## Point defects in crystals that contain sodium: maximum gap near the Fermi level and maximum atomic spin moment

We use the unnamed code to calculate, with HSE06, the maximum gap near the Fermi level and maximum atomic spin moment of 6 point defects in crystals that contain sodium. The table collects the results. The calculations start from crystal structures that PBEsol has already relaxed.

```
crystal    crystal structure                                                               defect  max. gap near the Fermi level (eV)  max. spin moment of an atom (μB)
NaLiCr2F8               Immm                                           Pb-doped, cell of 36 atoms                                3.34                             2.412
Na3Ag2Cl5               Immm                                         Ag vacancy, cell of 29 atoms                                3.61                             0.177
Na3VO4                 I-42m  Hf-doped, +2.4% biaxial strain in the (001) plane, cell of 32 atoms                                4.61                             0.240
NaTi2BiO6                 R3                                                               25% Nb                                3.42                             0.234
Na6BrCl5                C2/m                           Cl vacancy (site 1 of 3), cell of 35 atoms                                4.09                             0.019
Na6MnCl8               Fm-3m                           Cl vacancy (6-fold site), cell of 29 atoms                                3.28                             4.487
```

Of all entries, Hf-doped Na3VO4 shows the largest maximum gap near the Fermi level (4.61 eV), while the Cl vacancy in Na6MnCl8 shows the smallest maximum gap near the Fermi level (3.28 eV). Where the maximum atomic spin moment is larger, the maximum gap near the Fermi level tends to be smaller. Hf-doped Na3VO4 and the Ag vacancy in Na3Ag2Cl5 break the tendency. The maximum atomic spin moment is larger for Hf-doped Na3VO4 (0.240 μB, against 0.177 μB), while the maximum gap near the Fermi level is larger for Hf-doped Na3VO4 (4.61 eV, against 3.61 eV).